**Calculated band gap and density of crystals of three elements**

The band gap and density of 16 crystals of three elements are shown below. They were computed with the unnamed code at the PBEsol level.

```
crystal	structure	band gap (eV)	density (g/cm³)
H3CF	P2_1/c	6.9	1.1
Nb2SnC	P6_3/mmc	0.0	8.4
MgMn6Sn6	P6/mmm	0.0	8.1
NaFeAs	P4/nmm	0.0	5.0
KZnF3	Cmmm	3.7	4.0
ZnCd3Te4	Cm	0.7	5.8
K2PtBr4	P4/mmm	1.4	4.2
AlNi4Bi	Cmmm	0.0	9.5
Y2AlN3	Cmc2_1	1.6	4.7
K2Sn2O3	R-3m	1.0	4.1
GaIn7N8	P3m1	0.0	6.9
Cs2BrF	R-3m	4.4	4.3
AlFe3B	P4/mmm	0.0	6.4
Ca3BiN	Pm-3m	0.3	5.0
BAsO4	I-4	4.6	3.6
Al2GaN3	Cm	3.3	4.3
```

- Crystals with a higher density mostly have a smaller band gap.
- Compare Cs2BrF and K2Sn2O3. The density is 4.3 g/cm³ for Cs2BrF and 4.1 g/cm³ for K2Sn2O3. The band gap is 4.4 eV for Cs2BrF and 1.0 eV for K2Sn2O3. So Cs2BrF has the higher density but the larger band gap.
- The 3 crystals that contain fluorine have a mean band gap of 5.0 eV. The others have a mean of 1.0 eV.

The band gaps from PBEsol are usually smaller than the measured ones.